Computed density, formation energy and mean nearest-neighbour distance of crystals of space group P6_3/m

The density, formation energy and mean nearest-neighbour distance shown here for 8 crystals of space group P6_3/m were obtained by calculation, with SevenNet-l3i5+D3(BJ) as the method and SevenNet 0.13.0 as the program. The mean atomic mass in the table is taken from the formula rather than from the calculations.

| crystal | mean atomic mass (u) | density (g/cm³) | formation energy (eV/atom) | mean nearest-neighbour distance (Å) |
|---|---|---|---|---|
| Si3N4 | 20.04 | 3.190 | -1.25 | 1.73 |
| YH3O3 | 19.99 | 3.840 | -2.00 | 1.18 |
| BaGaBCl2O3 | 42.09 | 4.167 | -2.26 | 1.92 |
| InH3O3 | 23.69 | 4.191 | -1.18 | 1.16 |
| BaGaBH2O3 | 33.48 | 4.534 | -1.74 | 1.67 |
| BaGaBO3F2 | 37.98 | 4.980 | -2.88 | 1.78 |
| Ge3N4 | 39.13 | 5.210 | -0.19 | 1.84 |
| Sn3N4 | 58.88 | 5.747 | 0.16 | 2.04 |

If we compare the mean atomic mass with the mean nearest-neighbour distance, we find that the two rise together for the most part. The tendency does not always hold. For InH3O3 the mean atomic mass is 23.69 u, for Si3N4 it is 20.04 u. The mean nearest-neighbour distance of InH3O3 is 1.16 Å, which is smaller than the 1.73 Å of Si3N4.

With one element exchanged for its heavier group partner each time, the mean nearest-neighbour distance goes up throughout: Si3N4 1.73 Å, Ge3N4 1.84 Å, Sn3N4 2.04 Å. With mean atomic masses of 20.04 u and 19.99 u, Si3N4 and YH3O3 are nearly level, whereas their mean nearest-neighbour distances of 1.73 Å and 1.18 Å are not. Of all the crystals listed, Sn3N4 has the largest mean nearest-neighbour distance (2.04 Å) and InH3O3 the smallest (1.16 Å).